In the following table, 12 point defects in crystals that contain calcium are compared by their density of states near the Fermi level, change in volume per atom and distance to the site's neighbours, each value calculated with PBE in Quantum ESPRESSO.

| crystal | crystal structure | defect | DOS within 0.4 eV of the Fermi level (states/eV per atom) | change in volume (%) | mean distance to neighbours (Å) |
|---|---|---|---|---|---|
| CaGaN | P4/nmm | 25% Zn | 0.164 | -0.28 | 1.89 |
| CaTa2PbO6 | I-42m | 16.7% N | 0.239 | -0.71 | 1.99 |
| CaCuO2 | P4/mmm | 12.5% Ag | 0.180 | 2.00 | 2.07 |
| Ca3Hf3Al2C2 | P-4m2 | 8.33% W | 0.437 | -1.33 | 2.15 |
| CaCo2As2 | I4/mmm | 25% Ge | 0.681 | -0.47 | 2.34 |
| Ca2P | R-3m | 25% O, −1% biaxial strain in the (0001) plane | 0.485 | -5.23 | 2.59 |
| CaPt2 | cubic Laves | 6.25% Au | 0.601 | 0.72 | 2.76 |
| CaPd2Ge2 | I4/mmm | Pb-doped, cell of 25 atoms | 0.460 | 3.80 | 2.81 |
| SrCaCu2Sb2 | P-3m1 | Pb-doped, cell of 24 atoms | 0.203 | 4.98 | 2.95 |
| CaLiCu4 | Cmmm | 25% Zr, +0.5% biaxial strain in the (100) plane | 0.497 | -1.22 | 3.14 |
| CaAl2 | cubic Laves | 12.5% La | 0.514 | 0.63 | 3.37 |
| Sr5Ca3 | I4/mmm | La-doped, cell of 32 atoms | 1.341 | -0.41 | 4.10 |

Among these crystals, the highest density of states near the Fermi level belongs to La-doped Sr5Ca3 (1.341 states/eV per atom) and the lowest density of states near the Fermi level to CaGaN with 25% Zn (0.164 states/eV per atom). On the whole, a larger distance to the site's neighbours goes with a higher density of states near the Fermi level in this table. An exception to the tendency is found in Pb-doped SrCaCu2Sb2 and CaCo2As2 with 25% Ge, where the distance to the site's neighbours is larger for Pb-doped SrCaCu2Sb2 (2.95 Å versus 2.34 Å) while the density of states near the Fermi level of Pb-doped SrCaCu2Sb2 is lower (0.203 states/eV per atom versus 0.681 states/eV per atom).